# Data set of crystals of space group P4mm with mean nearest-neighbour distance and minimum direct gap

Listed below are the mean nearest-neighbour distance and minimum direct gap of 9 crystals of space group P4mm, as calculated with AM05 in SIESTA 5.4.2. Mean atomic masses are derived from the formulas and do not come from the calculations.

| crystal | mean atomic mass (u) | mean nearest-neighbour distance (Å) | minimum direct gap (eV) |
|---|---|---|---|
| RbNaHI | 59.1 | 2.68 | 3.619 |
| TiPbSeO2 | 73.2 | 2.18 | 1.261 |
| SrMg2N2 | 32.8 | 2.17 | 1.387 |
| TiPbSO2 | 63.8 | 2.15 | 1.497 |
| Ba2ZrTiO6 | 51.0 | 2.14 | 2.373 |
| BaTiO3 | 46.6 | 2.09 | 2.232 |
| CaTi2PbO6 | 43.9 | 2.00 | 2.727 |
| CaTiO3 | 27.2 | 1.98 | 2.779 |
| TiSnO3 | 42.9 | 1.96 | 2.260 |

The largest mean nearest-neighbour distance in the table belongs to RbNaHI, at 2.68 Å, and the smallest to TiSnO3, at 1.96 Å. Sorting by mean atomic mass brings out a trend: the mean nearest-neighbour distance is mostly larger where the mean atomic mass is higher, even if not in every case. Against this tendency, BaTiO3 has a higher mean atomic mass than SrMg2N2 (46.6 u against 32.8 u) but a smaller mean nearest-neighbour distance (2.09 Å against 2.17 Å).

Some of these crystals exist only on paper. The calculations do not tell whether all of them can be made.